## Calculated density of states near the Fermi level and work function of films that contain germanium

The table below lists the density of states near the Fermi level and work function of 15 films that contain germanium, all calculated with SCAN in GPAW. We relaxed the structures with PBEsol first and then ran the calculations on them.

```
crystal	crystal structure	film	DOS within 0.2 eV of the Fermi level (states/eV per atom)	work function (eV)
BeGeAs2(11-20)	R3m	5.7 Å	0.251	5.487
Pt2Ge(10-10)	P-62m	17.6 Å	0.245	5.193
Ta3Pt2Si2Ge2(001)	–	13 Å, Pt at the surface	0.562	4.995
NbWGe4(110)	C2/m	9.3 Å	0.509	4.901
PdPtSiGe(100)	Pmn2_1	5.4 Å	0.460	4.793
PtGe(001)	Pnma	12.2 Å	0.311	4.789
Si3Ge4C(010)	Cm	7.5 Å	0.108	4.638
Si2GeC(11-20)	P3m1	10.3 Å	0.155	4.479
Ta2NbGe6(001)	C222	20.3 Å	0.551	4.432
Ge3Sn4(001)	C2/m	12.1 Å	0.408	4.326
Ti2PdSi2Ge(001)	–	9 Å, Pd at the surface	0.603	4.291
Ta3Si4Ge2(001)	–	13 Å, Si at the surface	0.575	4.285
TiSiGe(001)	–	9 Å, Ge at the surface	0.745	3.898
Ti2SiGe(11-20)	P-6m2	7.0 Å	0.971	3.463
TiTaMoSi2Ge(100)	–	8 Å, Ti at the surface	0.604	3.423
```

On the whole, the density of states near the Fermi level and the work function move in opposite directions: a higher density of states near the Fermi level tends to come with a smaller work function. The trend breaks for Ta3Pt2Si2Ge2(001) and Si2GeC(11-20). Ta3Pt2Si2Ge2(001) has a density of states near the Fermi level of 0.562 states/eV per atom and Si2GeC(11-20) one of 0.155 states/eV per atom, yet the work function is 4.995 eV for Ta3Pt2Si2Ge2(001) and 4.479 eV for Si2GeC(11-20), so larger for Ta3Pt2Si2Ge2(001). BeGeAs2(11-20) comes out with the largest work function, at 5.487 eV, while TiTaMoSi2Ge(100) has the smallest work function, at 3.423 eV. Compare Ti2PdSi2Ge(001) and TiTaMoSi2Ge(100). Their densities of states near the Fermi level are close, 0.603 states/eV per atom and 0.604 states/eV per atom, while their work functions are clearly apart, 4.291 eV and 3.423 eV.